## Computed values for point defects in crystals that contain gallium: distance to the site's neighbours and change in volume per atom

Below are the distance to the site's neighbours and change in volume per atom of 9 point defects in crystals that contain gallium. None of these numbers comes from experiment. They were all calculated in UPET 0.3.1 at the PET-MAD-S 1.6 level.

| crystal | crystal structure | defect | mean distance to neighbours (Å) | change in volume (%) |
|---|---|---|---|---|
| Al5GaN6 | Cm | 16.7% O | 1.9424 | 0.2 |
| Al5Ga3N8 | Cm | 12.5% C | 1.9738 | 2.0 |
| Sc2GaInN4 | P3m1 | O-doped, cell of 32 atoms | 2.1852 | −0.1 |
| Ga3AsP2 | Cmc2_1 | Si-doped, cell of 24 atoms | 2.3313 | −0.7 |
| AlGaInAsP2 | Cm | O-doped, cell of 36 atoms | 2.3437 | −1.2 |
| LaGa2PtIr | Cmme | Ge-doped, cell of 30 atoms | 2.4834 | −0.2 |
| GaP | wurtzite | 5.56% Cd | 2.4919 | 1.4 |
| Ga3InSb4 | P-43m | Cd-doped, cell of 32 atoms | 2.7766 | 0.8 |
| Zr3Ga2 | P4/mbm | Cd-doped, cell of 30 atoms | 2.9516 | 1.2 |

In this set, Cd-doped Zr3Ga2 has the largest distance to the site's neighbours: 2.9516 Å. Al5GaN6 with 16.7% O lies at the other end, with 1.9424 Å. Look at the distance to the site's neighbours and change in volume per atom columns side by side. No clear trend appears in this set. Now group the crystals. Take the 3 that contain nitrogen. Their distance to the site's neighbours averages 2.0338 Å. For the rest, the average is 2.5631 Å. The distance to the site's neighbours of Al5GaN6 with 16.7% O is 1.9424 Å. That of Al5Ga3N8 with 12.5% C is 1.9738 Å, almost the same. The change in volume per atom values are 0.2 % and 2.0 %. These differ clearly.